We run CP2K with PBE+D3(BJ) on 9 crystals of space group P31m and report their calculated lattice parameter c, band gap and density in the table.

| crystal | c (Å) | band gap (eV) | density (g/cm³) |
|---|---|---|---|
| Hg6Te3SeS2 | 7.33 | 0.00 | 7.62 |
| Al3Ga3Sb3AsP2 | 6.80 | 0.24 | 4.41 |
| Si5PbC6 | 5.21 | 2.19 | 5.11 |
| Si5GeC6 | 5.09 | 2.42 | 3.74 |
| Si5SnC6 | 5.17 | 2.51 | 4.13 |
| Al3Ga3Sb3As2P | 6.84 | 0.23 | 4.56 |
| Cd3Te2S | 7.32 | 0.34 | 5.50 |
| Al2GaB3P3N3 | 5.32 | 1.16 | 3.50 |
| Cd3Te2Se | 7.42 | 0.42 | 5.66 |

A larger band gap tends to go with a smaller lattice parameter c in this set. Cd3Te2Se and Al3Ga3Sb3As2P run against this tendency: Cd3Te2Se has the larger band gap of the two (0.42 eV against 0.23 eV), yet its lattice parameter c, 7.42 Å, is larger than that of Al3Ga3Sb3As2P, 6.84 Å. Si5SnC6 shows the largest band gap in the table (2.51 eV), while Hg6Te3SeS2 shows the smallest (0.00 eV).